Crystals of space group R3m compared by band gaps

Computed with HSE06@PBE (GPAW 26.7.0): band gaps for 15 crystals of space group R3m. The crystal structures used here were relaxed with PBEsol first. The mean atomic mass is not a computed result, it follows from the formula.

\begin{tabular}{lrr}
\hline
crystal & mean atomic mass (u) & band gap (eV) \\
\hline
HgPbSeS & 129.7 & 0.906 \\
Cd3HgTe3S & 119.1 & 0.992 \\
Al8Sb4AsP3 & 54.4 & 1.028 \\
AgAuCl2 & 93.9 & 1.119 \\
LiInAsCl & 58.0 & 1.606 \\
Tl3SbS3 & 118.7 & 1.750 \\
LiSbSO & 44.2 & 2.195 \\
BaSrBrN & 79.7 & 2.585 \\
InGaZnO4 & 44.8 & 3.058 \\
CaMgSO & 28.1 & 3.296 \\
LiZn5O3F5 & 34.1 & 3.778 \\
MgAlGa3CdO8 & 35.8 & 4.152 \\
RbLiTa2O6 & 55.0 & 4.381 \\
CaZr2PbO6 & 52.6 & 5.187 \\
KClO3 & 24.5 & 6.761 \\
\hline
\end{tabular}

The band gap and the mean atomic mass tend to move in opposite directions: larger band gap, lower mean atomic mass. RbLiTa2O6 breaks the pattern relative to LiSbSO, with a larger band gap (4.381 eV vs 2.195 eV) but a higher mean atomic mass (55.0 u vs 44.2 u).

KClO3 tops the table in band gap with 6.761 eV, while HgPbSeS sits at the bottom with 0.906 eV. The band gap averages 4.101 eV over the 8 crystals that contain oxygen and 1.427 eV over the rest.